Films that contain selenium: mean nearest-neighbour distance and surface energy

The table below lists the mean nearest-neighbour distance and surface energy of 12 films that contain selenium. I calculated all values with PET-OMAD-S in UPET.

| crystal | crystal structure | film | mean nearest-neighbour distance (Å) | surface energy (J/m²) |
|---|---|---|---|---|
| Li3PSe2S2(110) | Fmm2 | 8.7 Å | 2.2320 | 0.3 |
| Hg2SeS(11-20) | P3m1 | 10.6 Å | 2.5356 | 0.2 |
| GaCuSe2(110) | I-42d | 8.0 Å | 2.3496 | 0.4 |
| PbSe(110) | rock salt | 17.4 Å | 2.9035 | 0.4 |
| TaInSe2(11-20) | P-6m2 | 6.8 Å | 2.6126 | 0.9 |
| Bi3SbTe3Se3(010) | Cm | 6.3 Å | 2.7588 | 0.4 |
| MgZn2Te2Se(100) | Imm2 | 6.4 Å | 2.5284 | 0.3 |
| CdSn3Se4(10-10) | R-3m | 3.6 Å | 2.6571 | 0.4 |
| CuSe2(010) | Pnnm | 9.2 Å | 2.4090 | 0.2 |
| SbSe3(100) | P4/mmm | 5.8 Å | 2.4701 | 0.3 |
| Mg2SeS(11-20) | R3m | 14.2 Å | 2.4467 | 0.5 |
| Bi3SbTe5Se(010) | Cm | 4.3 Å | 2.7771 | 0.3 |

Here the mean nearest-neighbour distance and the surface energy appear to go their own ways. If I sort the table by mean nearest-neighbour distance, PbSe(110) comes out on top at 2.9035 Å and Li3PSe2S2(110) at the bottom at 2.2320 Å.